For 8 films that contain cadmium, the table gives the ionisation energy, electron affinity and band gap as we calculate them with PBE+D3, using GPAW. These calculations start from structures that we relax beforehand with PBE.

| crystal | crystal structure | film | ionisation energy (eV) | electron affinity (eV) | band gap (eV) |
|---|---|---|---|---|---|
| CdSnO3(100) | C2/m | 17.4 Å | 6.8 | 6.078 | 0.772 |
| CdS(10-10) | wurtzite | 10.9 Å | 6.0 | 4.526 | 1.429 |
| CdHgTeSe(11-20) | P3m1 | 11.4 Å | 5.3 | 4.384 | 0.871 |
| Cd2TeSe(11-20) | P3m1 | 9.1 Å | 5.6 | 4.136 | 1.460 |
| CdTe(10-10) | wurtzite | 8.1 Å | 5.3 | 3.896 | 1.444 |
| MgZnCdTe3(11-20) | P3m1 | 9.1 Å | 5.5 | 3.691 | 1.773 |
| CaCdF4(100) | Pmmn | 3.9 Å | 7.4 | 3.383 | 4.066 |
| ZnCdTe2(11-20) | P3m1 | 4.5 Å | 5.5 | 2.937 | 2.610 |

As a tendency, the table pairs a larger band gap with a smaller electron affinity. CdS(10-10) and CdHgTeSe(11-20) go against this tendency: CdS(10-10) has the larger band gap (1.429 eV against 0.871 eV), yet its electron affinity is larger, 4.526 eV against 4.384 eV. We split the table into the 5 crystals that contain tellurium and the others. The mean electron affinity is 3.809 eV for the first group and 4.662 eV for the second. The electron affinity ranges from 2.937 eV for ZnCdTe2(11-20) to 6.078 eV for CdSnO3(100).